## Crystals with the spinel structure: effective electron mass and minimum direct gap

Below are the calculated effective electron mass and minimum direct gap of 6 crystals with the spinel structure. The calculations used r2SCAN as implemented in GPAW 26.7.0. Before these calculations, all structures were relaxed with PBEsol. The mean atomic mass is not a result of the calculations, but follows directly from the chemical formula.

```
crystal  electron mass (mₑ)  mean atomic mass (u)  minimum direct gap (eV)
Li2MoO4               2.378                    25                     4.29
CaY2Se4               0.488                    76                     2.55
Na2MoO4               5.125                    29                     4.77
Ga2CdS4               0.466                    54                     2.14
Mg2SiO4               0.402                    20                     5.98
Zn2SiO4               0.326                    32                     3.32
```

In this table, minimum direct gap and effective electron mass show no clear relation to each other. In effective electron mass, the table spans from Zn2SiO4, at 0.326 mₑ, up to Na2MoO4, at 5.125 mₑ.